### Computed net spin moment per atom and work function across films with (100) faces

For 18 films with (100) faces, I calculated net spin moment per atom and work function with PBEsol in Quantum ESPRESSO, and the table collects them.

| crystal | crystal structure | film | net moment per atom (μB) | work function (eV) |
|---|---|---|---|---|
| CaMnZn2(100) | P4/nmm | 8.1 Å | 0.003 | 3.02 |
| NaFe2Sb2(100) | I4/mmm | 6.9 Å | 0.934 | 3.83 |
| MgFeF4(100) | Cmmm | 13.4 Å | 0.667 | 5.32 |
| Mn4AsP3(100) | – | 10 Å, As at the surface | 0.904 | 4.72 |
| InFe2Sb(100) | P2_1 | 10.0 Å | 1.117 | 4.39 |
| NbVN2(100) | Imm2 | 8.5 Å | 0.159 | 4.13 |
| V2SeO3(100) | – | 9 Å, Se at the surface | 0.334 | 5.09 |
| GaFe2N(100) | P2_1 | 4.1 Å | 0.996 | 4.41 |
| FeNi(100) | P4/nmm | 6.1 Å | 1.710 | 4.38 |
| CaMn2Ge2(100) | I4/mmm | 5.9 Å | 1.030 | 3.85 |
| CrFe4(100) | C2/m | 17.2 Å | 1.692 | 4.22 |
| Fe3Co(100) | Pmma | 5.9 Å | 2.433 | 4.98 |
| NbVO4(100) | I-4m2 | 7.7 Å | 0.324 | 4.41 |
| FeCo2WP2(100) | Pmn2_1 | 7.2 Å | 0.275 | 4.89 |
| Fe2TeSe(100) | Pmmn | 5.8 Å | 0.852 | 4.65 |
| Ti2V2CN(100) | C2/m | 6.8 Å | 0.167 | 3.62 |
| Fe3Ni2(100) | C2/m | 5.7 Å | 1.918 | 4.74 |
| Ni3Cu4(100) | C2/m | 4.1 Å | 0.159 | 4.78 |

The largest net spin moment per atom in the table belongs to Fe3Co(100) at 2.433 μB, and the smallest to CaMnZn2(100) at 0.003 μB. Work function and net spin moment per atom show no clear relation here.